### Surface energy, electron affinity and minimum direct gap of films that contain sulfur

Below are 13 films that contain sulfur. For each, surface energy, electron affinity and minimum direct gap were calculated with PBE, using the unnamed code.

| crystal | crystal structure | film | surface energy (J/m²) | electron affinity (eV) | minimum direct gap (eV) |
|---|---|---|---|---|---|
| ZnS(10-10) | P6_3mc | 11.1 Å | 0.7 | 4.201 | 0.9 |
| BaS(110) | rock salt | 13.7 Å | 0.6 | 1.912 | 2.1 |
| Li2S(110) | antifluorite | 6.1 Å | 0.5 | 2.150 | 3.4 |
| HfPtSe2S2(110) | Imm2 | 15.8 Å | 0.4 | 5.316 | 0.4 |
| CdS(10-10) | wurtzite | 10.9 Å | 0.3 | 4.499 | 1.5 |
| Cd5SeS4(11-20) | R3m | 8.5 Å | 0.3 | 4.357 | 1.6 |
| SrLiSbS3(001) | P2_1/c | 12.1 Å | 0.3 | 3.171 | 1.8 |
| Pb3Se2S(001) | Immm | 13.0 Å | 0.3 | 3.730 | 1.0 |
| GaCuS2(100) | Pmn2_1 | 3.8 Å | 0.2 | 4.065 | 1.1 |
| Cd2Hg2SeS3(11-20) | P3m1 | 6.4 Å | 0.2 | 4.332 | 1.6 |
| Mg2Zn3SnSe3S3(10-10) | P31m | 18.1 Å | 0.2 | 3.499 | 1.3 |
| ZnHg4S5(11-20) | R3m | 8.3 Å | 0.2 | 4.790 | 0.9 |
| AuPS4(100) | I-4 | 9.8 Å | -0.3 | 5.231 | 0.9 |

The minimum direct gap is largest for Li2S(110) (3.4 eV) and smallest for HfPtSe2S2(110) (0.4 eV). Sorted by minimum direct gap, the crystals show a mostly falling electron affinity. A crystal with a larger minimum direct gap usually has a smaller electron affinity. Cd5SeS4(11-20) does not follow this. Its minimum direct gap is larger than that of Pb3Se2S(001), 1.6 eV against 1.0 eV. Yet its electron affinity is larger: 4.357 eV against 3.730 eV. A further exception follows. CdS(10-10) has a larger minimum direct gap than ZnS(10-10) (1.5 eV against 0.9 eV). Its electron affinity is larger (4.499 eV against 4.201 eV).